Using GPAW with r2SCAN, we calculated the density, volume per atom and band gap of 13 crystals that contain magnesium. Here are the numbers.

| crystal | structure | density (g/cm³) | volume per atom (Å³) | band gap (eV) |
|---|---|---|---|---|
| MgCdCu2O4 | P4mm | 5.126 | 13.3 | 0.00 |
| MgAl2 | Cmmm | 2.428 | 17.8 | 0.00 |
| MgZnSi | half-Heusler | 3.516 | 18.5 | 0.00 |
| YMgScOs | F-43m | 7.115 | 20.3 | 0.00 |
| LaYMgOs | F-43m | 7.709 | 23.8 | 0.00 |
| MgCuSeS | P3m1 | 3.802 | 21.7 | 0.00 |
| Mg2Cu | P6_222 | 3.482 | 17.8 | 0.00 |
| MgZn | Pmma | 4.305 | 17.3 | 0.00 |
| Mg2Hg4Se3S3 | P3m1 | 6.098 | 26.9 | 0.19 |
| Mg4TeSeS2 | Cm | 2.930 | 26.1 | 2.58 |
| MgZnO2 | I4_1/amd | 5.300 | 9.5 | 2.61 |
| Y2MgO4 | I4/mmm | 5.308 | 11.9 | 3.61 |
| K3MgCd2F9 | P-3m1 | 3.892 | 15.3 | 4.91 |

Of all the crystals listed, LaYMgOs has the highest density at 7.709 g/cm³, while MgAl2 has the lowest at 2.428 g/cm³. We see no clear link between the density and the band gap for these crystals. The 3 crystals that contain yttrium have a mean density of 6.711 g/cm³, compared with 4.088 g/cm³ for the others.